11 crystals of three elements are listed below with their mean nearest-neighbour distance and band gap. All values were calculated with HSE06 in VASP.

| crystal | structure | mean nearest-neighbour distance (Å) | band gap (eV) |
|---|---|---|---|
| ZnSiO3 | Amm2 | 1.6978 | 4.84 |
| Ta2ZnO6 | P4_2/mnm | 1.9906 | 4.43 |
| Ga3Sb2As5 | Imm2 | 2.4858 | 1.14 |
| BaTiSe3 | cubic perovskite | 2.7227 | 0.00 |
| MgHgSe2 | I-42d | 2.5995 | 1.67 |
| SnSiO4 | Pmma | 1.7015 | 4.34 |
| CdZnS2 | I-42d | 2.4022 | 2.59 |
| MgGa2O4 | spinel | 1.9777 | 5.13 |
| SnPb3F12 | P4/mmm | 2.0715 | 3.37 |
| Ga3BN4 | P-43m | 1.7481 | 3.91 |
| Al2SbAs | P3m1 | 2.5195 | 0.99 |

Where the band gap is larger, the mean nearest-neighbour distance is usually smaller. Compare Ta2ZnO6 and Ga3BN4: band gap 4.43 eV against 3.91 eV, mean nearest-neighbour distance 1.9906 Å against 1.7481 Å. Despite the larger band gap, Ta2ZnO6 has the larger mean nearest-neighbour distance. For MgGa2O4 the band gap is 5.13 eV, the largest band gap listed. For BaTiSe3 it is 0.00 eV, the smallest band gap listed.